# Point defects in crystals that contain gallium: calculated maximum gap near the Fermi level and maximum atomic spin moment

Calculations with PBE in Quantum ESPRESSO supplied the maximum gap near the Fermi level and maximum atomic spin moment shown here for 11 point defects in crystals that contain gallium.

```
crystal,crystal structure,defect,max. gap near the Fermi level (eV),max. spin moment of an atom (μB)
Al2GaN3,Cm,"Ga vacancy (site 2 of 2), cell of 23 atoms",1.842,0.5
GaN,zinc blende,"Ga vacancy, cell of 31 atoms",1.020,0.5
Zn3Ga2O6,R3m,5.56% N,0.901,0.4
GaBiO3,R3c,16.7% N,2.061,0.4
Al2Ga2SnO8,C2/m,6.25% P,0.848,0.4
GaAlN2,Cm,"C-doped, cell of 36 atoms",2.395,0.3
MgGaInO4,R3m,"Li-doped, cell of 28 atoms",1.828,0.2
AlGaO3,C2/m,16.7% Pb,1.349,0.2
ScAl2Ga3N6,P31m,16.7% Pb,0.960,0.2
InGaZnO4,R3m,"Zn-on-In antisite, cell of 28 atoms",1.221,0.1
AlGa2N3,P3m1,"Ga interstitial, cell of 37 atoms",1.050,0.0
```

Values of maximum gap near the Fermi level range from 0.848 eV for Al2Ga2SnO8 with 6.25% P up to 2.395 eV for C-doped GaAlN2. Between maximum gap near the Fermi level and maximum atomic spin moment, the table shows no evident link. The Ga vacancy in Al2GaN3 and Li-doped MgGaInO4 have nearly the same maximum gap near the Fermi level (1.842 eV and 1.828 eV) but clearly different maximum atomic spin moment: 0.5 μB against 0.2 μB.